The following table gives the mean nearest-neighbour distance, formation energy, Debye temperature and elastic constant C44 of 11 crystals that contain zirconium, as calculated in UPET with PET-OMat-S.

| crystal | structure | mean nearest-neighbour distance (Å) | formation energy (eV/atom) | elastic Debye temperature (K) | C44 (GPa) |
|---|---|---|---|---|---|
| ZrHf3Al4N8 | P-3m1 | 2.14 | −1.21 | 656.9 | 119.98 |
| ZrTiWC2 | R3m | 2.17 | −0.60 | 510.8 | 103.74 |
| Zr3TiN4 | Pm-3m | 2.26 | −1.76 | 642.2 | 103.05 |
| Zr2HfCN2 | P-3m1 | 2.27 | −1.57 | 579.7 | 159.72 |
| ZrHf2W3N6 | P-6 | 2.08 | −1.08 | 493.3 | 157.39 |
| Zr2VMn4W | R-3m | 2.63 | −0.09 | 366.3 | 93.98 |
| Zr2Hf2TiN5 | R-3m | 2.24 | −1.80 | 567.4 | 167.97 |
| Zr5Sn3 | P6_3/mcm | 2.92 | −0.57 | 299.1 | 43.40 |
| ZrCr2N3 | P-3m1 | 2.13 | −0.85 | 675.6 | 127.60 |
| ZrHfVN3 | P3m1 | 2.19 | −1.52 | 564.9 | 167.42 |
| Li5Zr2 | R-3m | 2.72 | 0.36 | 268.5 | 12.08 |

The highest Debye temperature in the table belongs to ZrCr2N3 (675.6 K), and the lowest belongs to Li5Zr2 (268.5 K). In most cases, a higher formation energy goes together with a lower Debye temperature. Comparing ZrCr2N3 with Zr2Hf2TiN5 shows an exception. The formation energy of ZrCr2N3 is higher (−0.85 eV/atom against −1.80 eV/atom), while its Debye temperature is higher (675.6 K against 567.4 K). The 7 crystals that contain nitrogen have a mean Debye temperature of 597.1 K. For the others, the mean is 361.2 K.